**Films with (100) faces, work function and density of states near the Fermi level**

Calculated work function and density of states near the Fermi level of 13 films with (100) faces are given below. Method: PBEsol. Program: Quantum ESPRESSO.

| crystal | crystal structure | film | work function (eV) | DOS within 0.2 eV of the Fermi level (states/eV per atom) |
|---|---|---|---|---|
| Ta2NbC3(100) | C2/m | 6.7 Å | 3.6 | 0.347 |
| Cu3Au3Si2(100) | – | 7 Å, Au at the surface | 5.2 | 0.351 |
| W2MoSi5Ge(100) | – | 12 Å, Ge at the surface | 4.7 | 0.364 |
| SrCu2Sb2(100) | P4/nmm | 9.0 Å | 4.1 | 0.397 |
| MgZnPb2(100) | – | 11 Å, Zn at the surface | 4.1 | 0.428 |
| BaAl4(100) | I4/mmm | 11.3 Å | 3.5 | 0.434 |
| ZrHfSi2(100) | Pmn2_1 | 7.5 Å | 3.6 | 0.452 |
| TiNbO4(100) | – | 13 Å, O at the surface | 4.8 | 0.472 |
| Cu3Se2(100) | P-42_1m | 9.4 Å | 5.5 | 0.668 |
| MnFeNi3(100) | – | 7 Å, Mn at the surface | 4.3 | 0.892 |
| FeNi(100) | P4/nmm | 3.7 Å | 4.4 | 1.284 |
| CsZr2As2(100) | I4/mmm | 4.5 Å | 3.1 | 1.311 |
| Ni5Pd2(100) | C2/m | 8.0 Å | 4.7 | 1.753 |

Of the crystals listed, Cu3Se2(100) has the largest work function and CsZr2As2(100) the smallest. In this table, density of states near the Fermi level does not follow work function in any clear way. The 3 crystals that contain copper have a mean work function of 4.9 eV, the others one of 4.1 eV.